## Volume per atom and density in crystals that contain yttrium

For this comparison I took 9 crystals that contain yttrium and calculated their volume per atom and density with PBE, using the unnamed plane-wave code. The mean atomic mass is not a result of the calculations. I read it off the formula.

```
crystal    structure  mean atomic mass (u)  volume per atom (Å³)  density (g/cm³)
YW            P4/mmm                 136.4                  21.1           10.736
Li3YPdIr3       P4mm                  99.1                  17.0            9.663
LaY4F         P4/mmm                  85.6                  38.3            3.713
Y3Se2           R-3m                  84.9                  26.6            5.292
Rb3YP2          Ibam                  67.9                  37.1            3.038
Y2F            Pn-3m                  65.6                  24.9            4.370
YF              R-3m                  54.0                  19.8            4.523
Y2Si3O         P-6m2                  46.3                  29.7            2.592
YAl3N4          Cmmm                  28.2                  10.2            4.619
```

I see a general tendency for the density to be lower when the volume per atom is larger. It is a tendency, not a law. The rule does not hold for YW compared with YAl3N4. Its volume per atom is larger (21.1 Å³ versus 10.2 Å³), but its density is higher (10.736 g/cm³ versus 4.619 g/cm³). YW has the larger volume per atom, yet it is denser than YAl3N4. The reason is that its atoms are heavier on average, 136.4 u against 28.2 u. Density is the mean atomic mass divided by the volume per atom, so the heavier atoms more than make up for the extra room. Likewise, LaY4F has a larger volume per atom than Y2Si3O (38.3 Å³ and 29.7 Å³), while the density of LaY4F, 3.713 g/cm³, is higher than the 2.592 g/cm³ of Y2Si3O. At first sight it seems odd that LaY4F is the denser of the two, since its atoms take up more room than those of Y2Si3O. The explanation lies entirely in the mass: an average of 85.6 u per atom for LaY4F against 46.3 u for Y2Si3O. Because density is mean atomic mass over volume per atom, that difference outweighs the larger volume. LaY4F has the largest volume per atom here (38.3 Å³), while YAl3N4 sits at the other end with 10.2 Å³.